Here are the maximum atomic spin moment and gap between filled and empty levels I calculated for 10 point defects in crystals that contain carbon, using r2SCAN as implemented in VASP.

| crystal | crystal structure | defect | max. spin moment of an atom (μB) | gap between filled and empty levels (eV) |
|---|---|---|---|---|
| HfSiC2 | P3m1 | P-doped, cell of 32 atoms | 0.141 | 0.05 |
| CuBC4N4 | P-43m | Al-doped, cell of 40 atoms | 0.168 | 0.00 |
| CN | Pnnm | As-doped, cell of 32 atoms | 0.202 | 0.99 |
| TiSiC2 | P3m1 | C vacancy (site 2 of 6), cell of 35 atoms | 0.286 | 0.00 |
| K2CO3 | C2/c | 8.33% B | 0.289 | 0.37 |
| Si5C3 | P-43m | C interstitial, cell of 33 atoms | 0.376 | 0.47 |
| SiCO4 | I4_1md | 12.5% Ga | 0.382 | 0.21 |
| MgCN2 | R-3m | close pair of Ge dopants, cell of 64 atoms | 0.534 | 1.15 |
| SiC | P6_3mc | Co interstitial, cell of 73 atoms | 0.731 | 0.00 |
| CoCO3 | R-3c | 12.5% B | 2.789 | 0.00 |

The mean gap between filled and empty levels is 0.71 eV for the 3 crystals that contain nitrogen and 0.16 eV for all the others. In this set of crystals, knowing the maximum atomic spin moment tells you little about the gap between filled and empty levels.